Density and volume per atom of crystals of space group I-42m that contain oxygen

This table collects calculated density and volume per atom for 11 crystals of space group I-42m that contain oxygen, obtained with CHGNet 0.3.0 in the chgnet package. The mean atomic mass column is derived from the formula, not from the calculations.

```
crystal,density (g/cm³),mean atomic mass (u),volume per atom (Å³)
LaScAl2O6,5.34,33.38,10.4
LaLuAl2O6,7.28,46.38,10.6
LaYAl2O6,5.83,37.78,10.8
Al4CN2O,3.05,20.49,11.2
KScTi2O6,4.06,27.58,11.3
Zr3TiO8,5.43,37.46,11.5
TiSn3O8,6.40,44.33,11.5
Ga4CN2O,5.72,41.86,12.2
NaScHf2O6,6.91,52.09,12.5
LiHf2BiO6,8.43,66.89,13.2
In4CN2O,6.35,64.41,16.8
```

Of all entries, In4CN2O has the largest volume per atom (16.8 Å³) and LaScAl2O6 the smallest volume per atom (10.4 Å³). The volume per atom and the mean atomic mass tend to rise together across the table. An exception appears when Zr3TiO8 is compared with LaLuAl2O6. With a volume per atom of 11.5 Å³ against 10.6 Å³, Zr3TiO8 has the larger volume per atom, while its mean atomic mass (37.46 u) is lower than that of LaLuAl2O6 (46.38 u). The tendency likewise fails for Al4CN2O and LaScAl2O6. With 11.2 Å³, Al4CN2O exceeds LaScAl2O6 (10.4 Å³) in volume per atom, yet the mean atomic mass of Al4CN2O (20.49 u) is lower than that of LaScAl2O6 (33.38 u). For the 4 crystals that contain aluminium, the mean volume per atom is 10.8 Å³, against 12.7 Å³ for the rest. The volume per atom grows steadily along Al4CN2O 11.2 Å³, Ga4CN2O 12.2 Å³, In4CN2O 16.8 Å³, where one element moves down its group.